# Table of density, formation energy and mean nearest-neighbour distance for crystals that contain hafnium

The following table gives calculated density, formation energy and mean nearest-neighbour distance for 7 crystals that contain hafnium. The calculations used WC as implemented in SIESTA 5.4.2.

| crystal | structure | density (g/cm³) | formation energy (eV/atom) | mean nearest-neighbour distance (Å) |
|---|---|---|---|---|
| HfSi5Ge6 | Cm | 4.6 | 0.163 | 2.43 |
| Hf4C3N | Pm-3m | 13.1 | −1.400 | 2.29 |
| HfNb5C3N3 | Cm | 9.0 | −1.150 | 2.18 |
| HfTiCN | C2/m | 9.6 | −1.603 | 2.16 |
| HfMoN2 | P-6 | 10.9 | −1.479 | 2.06 |
| HfGeO4 | I-4m2 | 7.0 | −2.543 | 1.95 |
| HfWO5 | Pmn2_1 | 7.4 | −2.726 | 1.89 |

Among the crystals listed, HfSi5Ge6 has the highest formation energy, at 0.163 eV/atom, and HfWO5 the lowest formation energy, at −2.726 eV/atom. The mean nearest-neighbour distance and the formation energy tend to rise together in this table. Take Hf4C3N and HfNb5C3N3. The mean nearest-neighbour distance of Hf4C3N is larger, 2.29 Å against 2.18 Å, but its formation energy, −1.400 eV/atom, is lower than that of HfNb5C3N3, −1.150 eV/atom.